## Table: mean nearest-neighbour distance and density of crystals that contain boron

Calculations with SevenNet-l3i5 in SevenNet 0.13.0 gave the mean nearest-neighbour distance and density listed here. The table holds 16 crystals that contain boron. Note on the mass column: it is taken from the formula, not from the calculations.

```
crystal            mean atomic mass (u)  mean nearest-neighbour distance (Å)  density (g/cm³)
Al2BN3 (P6_3mc)                    17.8                                1.734              3.2
Al3BN4 (P-43m)                     18.5                                1.747              3.3
B2AsP (R3m)                        31.9                                2.012              4.1
Cr3GaB4 (Pmmm)                     33.6                                1.971              6.2
GaBP2 (P3m1)                       35.6                                2.074              3.7
B3SbP2 (Cmc2_1)                    36.0                                2.015              4.4
Co2MoB4 (Immm)                     36.7                                1.936              7.4
NbB2 (P6/mmm)                      38.2                                2.020              6.8
Ti12Si4BC (P-62m)                  39.4                                2.457              4.5
Ni2B (I4/mcm)                      42.7                                2.128              8.1
Co2B (I4/mcm)                      42.9                                2.128              8.2
Al3BAs4 (P-43m)                    48.9                                2.282              3.9
BSb (zinc blende)                  66.3                                2.287              6.0
ScRh3B (Pm-3m)                     72.9                                2.237              8.6
Ga3BSb4 (R3m)                      88.4                                2.526              5.6
LaPt2B2C (I4/mmm)                  93.8                                1.968             11.4
```

The largest mean nearest-neighbour distance in the table belongs to Ga3BSb4. The smallest belongs to Al2BN3. As a rule, a larger mean nearest-neighbour distance comes with a higher mean atomic mass. The rule is not strict. Ti12Si4BC and LaPt2B2C are one exception. The mean nearest-neighbour distance of Ti12Si4BC is larger (2.457 Å against 1.968 Å). But its mean atomic mass is lower (39.4 u against 93.8 u).